Computed density of states near the Fermi level and volume per atom of crystals that contain indium

Using VASP and PBEsol, we determined the density of states near the Fermi level and volume per atom of 16 crystals that contain indium. The table summarizes these results.

```
crystal	structure	DOS within 0.2 eV of the Fermi level (states/eV per atom)	volume per atom (Å³)
In2B2Sb3As	Pmm2	0.177	24.049
Cs2InCuBr6	P4/mmm	0.146	30.942
InNi2AgBi	P3m1	0.358	17.718
In2BiP	P3m1	0.147	31.220
Ca2InSb	Amm2	0.677	29.289
In2Ni3Sb2	C2/m	0.420	17.661
AlIn3SbN3	R3m	0.305	17.871
Ca2GaIn	Amm2	0.469	26.806
InAgAu2	P-6m2	0.286	21.073
In2Ni3Se2	R-3m	0.534	16.615
In2Ag3Sn2	I4mm	0.315	21.462
In2AuSb3	Imm2	0.445	32.455
Ga3InSb2N2	Cm	0.268	19.664
In2B2Bi3P	Pmm2	0.392	25.707
In2B2PN3	Amm2	0.398	12.345
InAg3	Pmm2	0.286	17.806
```

The density of states near the Fermi level ranged from 0.146 states/eV per atom for Cs2InCuBr6 to 0.677 states/eV per atom for Ca2InSb. The values gave no indication of a clear link between the volume per atom and the density of states near the Fermi level.